SIESTA 5.4.2 calculations with WC gave the minimum direct gap and effective hole mass of the 14 crystals of three elements tabulated below. Before these calculations, each structure was relaxed with r2SCAN. Mean atomic mass is derived from composition and is not a calculated result.

| crystal | mean atomic mass (u) | minimum direct gap (eV) | hole mass (mₑ) |
|---|---|---|---|
| TlAg3Se2 (C2/m) | 114 | 0.423 | 0.239 |
| NbRhSi (half-Heusler) | 75 | 0.756 | 0.386 |
| Zn3HgS4 (P3m1) | 66 | 0.818 | 0.494 |
| AlIn4P5 (I-4m2) | 64 | 0.998 | 0.175 |
| Ga2HgSe4 (I-4) | 94 | 1.046 | 0.251 |
| Zn5Te3Se2 (Cm) | 87 | 1.106 | 0.204 |
| Ge3Sn9O16 (C222) | 55 | 1.418 | 1.246 |
| B3SbAs2 (Imm2) | 51 | 1.460 | 0.230 |
| B3As2P (Imm2) | 36 | 1.861 | 0.260 |
| Ga3AlN4 (Cm) | 37 | 2.470 | 0.481 |
| Na2GeO3 (Cmc2_1) | 28 | 3.429 | 3.266 |
| Mg4ZnO5 (C2/m) | 24 | 3.980 | 1.216 |
| Si5GeN8 (Cc) | 23 | 4.338 | 1.377 |
| Al5BN6 (R3) | 19 | 4.554 | 0.688 |

A larger minimum direct gap tends to go with a lower mean atomic mass. The tendency fails for Ga2HgSe4 compared with NbRhSi: minimum direct gap 1.046 eV against 0.756 eV, yet mean atomic mass 94 u against 75 u, so its mean atomic mass is higher despite its larger minimum direct gap. Mean minimum direct gap: 3.787 eV for the 3 crystals that contain nitrogen, 1.572 eV for the rest.